**Table of maximum atomic spin moment and density of states near the Fermi level for crystals of space group P-6m2**

Here the calculated maximum atomic spin moment and density of states near the Fermi level are shown for 7 crystals of space group P-6m2. The values come from PBEsol calculations carried out in FLEUR MaX-R8.1.

\begin{tabular}{lrr}
\hline
crystal & max. spin moment of an atom (μB) & DOS within 0.2 eV of the Fermi level (states/eV per atom) \\
\hline
InCuO2 & 0.00 & 0.6 \\
Co2Pt2SiGe & 0.82 & 0.7 \\
Fe3N & 2.04 & 1.2 \\
Mn2AsP & 2.10 & 0.8 \\
Mn2CoAuGe2 & 2.99 & 0.8 \\
TbInAs & 5.74 & 5.2 \\
EuAlGe & 6.66 & 1.3 \\
\hline
\end{tabular}

As a general tendency, the density of states near the Fermi level and the maximum atomic spin moment rise together: crystals whose density of states near the Fermi level is higher usually have a larger maximum atomic spin moment. One exception is Fe3N compared with Mn2CoAuGe2: its density of states near the Fermi level is higher, 1.2 states/eV per atom against 0.8 states/eV per atom, but its maximum atomic spin moment of 2.04 μB is smaller than the 2.99 μB of Mn2CoAuGe2. The largest maximum atomic spin moment in the table belongs to EuAlGe (6.66 μB), and the smallest to InCuO2 (0.00 μB).